### Results for crystals of space group P2_1/c that contain iodine, lattice parameter a and minimum direct gap

This log entry collects the lattice parameter a and minimum direct gap of 6 crystals of space group P2_1/c that contain iodine, calculated at the PBE+D3(BJ) level in VASP 6.6.1.

| crystal | a (Å) | minimum direct gap (eV) |
|---|---|---|
| CuTe2I | 8.7347 | 0.7 |
| AuTeI | 7.0418 | 0.8 |
| BiTeI | 7.3934 | 1.1 |
| InTeI | 7.4780 | 1.0 |
| SbTeI | 7.3403 | 0.8 |
| LiAuI4 | 7.0564 | 0.6 |

Plotted against each other, minimum direct gap and lattice parameter a scatter without a clear trend in this set. Range of minimum direct gap: from 0.6 eV for LiAuI4 up to 1.1 eV for BiTeI.